Results for crystals that contain indium: minimum direct gaps

The table covers 15 crystals that contain indium. Their minimum direct gaps were obtained from calculations with r2SCAN+D3(BJ) in GPAW. Geometries were taken from a prior relaxation with PBE+D3(BJ). The column for mean atomic mass is derived from the formula alone.

| crystal | minimum direct gap (eV) | mean atomic mass (u) |
|---|---|---|
| GaInTe2 (R3m) | 0.43 | 109.94 |
| InTe (C2/m) | 0.46 | 121.21 |
| In2Te3 (Imm2) | 0.53 | 122.49 |
| GaInTe2 (P6_3mc) | 0.59 | 109.94 |
| In2Se3 (Imm2) | 0.61 | 93.31 |
| InSe (P-6m2) | 0.70 | 96.90 |
| Al3InB4N8 (Pmm2) | 0.79 | 21.94 |
| In2SeS (P3m1) | 0.89 | 85.17 |
| InBAsN (P-6m2) | 0.96 | 53.64 |
| InSbTe2S (R3m) | 1.06 | 104.77 |
| InS (P-6m2) | 1.13 | 73.44 |
| Ga3InSe3S (P3m1) | 1.15 | 74.12 |
| Ga2In2SeS3 (P3m1) | 1.27 | 68.03 |
| MgIn2Se4 (I-42d) | 1.47 | 81.40 |
| In2SeS (P2_1/m) | 1.58 | 85.17 |

Across the table, the minimum direct gap largely falls as the mean atomic mass rises. Compare In2SeS (P2_1/m) and Al3InB4N8: mean atomic mass 85.17 u and 21.94 u, minimum direct gap 1.58 eV and 0.79 eV. Despite the higher mean atomic mass, In2SeS (P2_1/m) has the larger minimum direct gap.

A further exception: MgIn2Se4 has the higher mean atomic mass (81.40 u against 53.64 u for InBAsN), yet its minimum direct gap is larger (1.47 eV against 0.96 eV). The minimum direct gap ranges from 0.43 eV for GaInTe2 (R3m) to 1.58 eV for In2SeS (P2_1/m). Of the entries, 6 contain sulfur. Their mean minimum direct gap is 1.18 eV, compared with 0.73 eV for the remainder.